## Table of band gap, minimum optical phonon frequency and maximum zone-centre phonon frequency without LO shift for crystals of space group P-6m2

For 8 crystals of space group P-6m2 I calculated the band gap, minimum optical phonon frequency and maximum zone-centre phonon frequency without LO shift with LDA in GPAW. The results are in the table that follows.

\begin{tabular}{lrrr}
\hline
crystal & band gap (eV) & min. optical phonon at Γ (cm⁻¹) & max. phonon at Γ, no LO shift (cm⁻¹) \\
\hline
Rb3ICl2 & 3.234 & 46.3 & 165 \\
WMoS4 & 0.737 & 32.6 & 473 \\
WMoTe4 & 0.677 & 27.8 & 295 \\
SrLiAs & 0.592 & 99.1 & 420 \\
BaScGeH & 0.000 & 105.0 & 755 \\
SrScGeH & 0.000 & 102.7 & 866 \\
Al2CuAg & 0.000 & 74.4 & 299 \\
Al2NiCu & 0.000 & 119.2 & 360 \\
\hline
\end{tabular}

In general, a larger band gap goes with a lower minimum optical phonon frequency in this set, with some exceptions. Not every crystal fits. Compared with WMoTe4, Rb3ICl2 has a larger band gap (3.234 eV versus 0.677 eV) but a higher minimum optical phonon frequency (46.3 cm⁻¹ versus 27.8 cm⁻¹).